Point defects in crystals that contain vanadium compared by defect formation energy, density of states near the Fermi level and outward shift of the neighbours

Here 7 point defects in crystals that contain vanadium are set side by side by their defect formation energy, density of states near the Fermi level and outward shift of the neighbours. Every value was computed with r2SCAN using the unnamed plane-wave code.

```
crystal     crystal structure                                                      defect  defect formation energy (eV)  DOS within 0.4 eV of the Fermi level (states/eV per atom)  mean outward shift of neighbours (Å)
Ti3VSi4                  Pmmm            V-on-Si antisite (site 1 of 2), cell of 32 atoms                         0.335                                                        0.6                                -0.019
VCo4Ni3Si4                 Pm           Si-on-Ni antisite (site 3 of 3), cell of 24 atoms                         0.471                                                        0.7                                 0.002
VCoNiSi3                  R3m                   V vacancy (4-fold site), cell of 35 atoms                         1.836                                                        0.3                                 0.080
TiVSi2                   Pmmm                                Ti vacancy, cell of 31 atoms                         2.180                                                        0.6                                -0.077
VSi2                   P6_422                          V-on-Si antisite, cell of 27 atoms                         2.366                                                        0.4                                 0.006
Ti2TaVSi4                Pmm2  Si-on-Ti antisite (next to 8 Si and 4 V), cell of 32 atoms                         2.457                                                        0.5                                -0.008
VIr3                   I4/mmm                  Ir vacancy (site 1 of 2), cell of 31 atoms                         3.051                                                        0.8                                -0.030
```

In most cases, the crystals with the higher density of states near the Fermi level turn out to be the ones with the smaller outward shift of the neighbours. Not every crystal follows suit. Although the Si-on-Ni antisite in VCo4Ni3Si4 exceeds the V-on-Si antisite in Ti3VSi4 in density of states near the Fermi level, with 0.7 states/eV per atom against 0.6 states/eV per atom, its outward shift of the neighbours of 0.002 Å is larger than that of the V-on-Si antisite in Ti3VSi4, which is -0.019 Å. These are neutral defects, and their energies are measured against the pure elements with which atoms are exchanged.